The table holds mean nearest-neighbour distance and formation energy for 9 crystals of space group P6/mmm. The values come from optB86b-vdW calculations run in VASP.

| crystal | mean nearest-neighbour distance (Å) | formation energy (eV/atom) |
|---|---|---|
| LaIr3Pb2 | 2.8443 | 0.025 |
| SrGa2Ag3 | 2.8270 | −0.250 |
| SrGa2Au3 | 2.7885 | −0.470 |
| Si2Sn | 2.6635 | 0.406 |
| SrGa2Ir3 | 2.6602 | −0.486 |
| LaCu5 | 2.6020 | −0.154 |
| LaNi5 | 2.5094 | −0.296 |
| SrPt6B2 | 2.2567 | −0.513 |
| YPt6B2 | 2.2438 | −0.650 |

The tendency is clear but not strict: a higher formation energy usually means a larger mean nearest-neighbour distance. Compare LaCu5 with SrGa2Au3: formation energy −0.154 eV/atom against −0.470 eV/atom, mean nearest-neighbour distance 2.6020 Å against 2.7885 Å. The formation energy of LaCu5 is higher, yet its mean nearest-neighbour distance is smaller.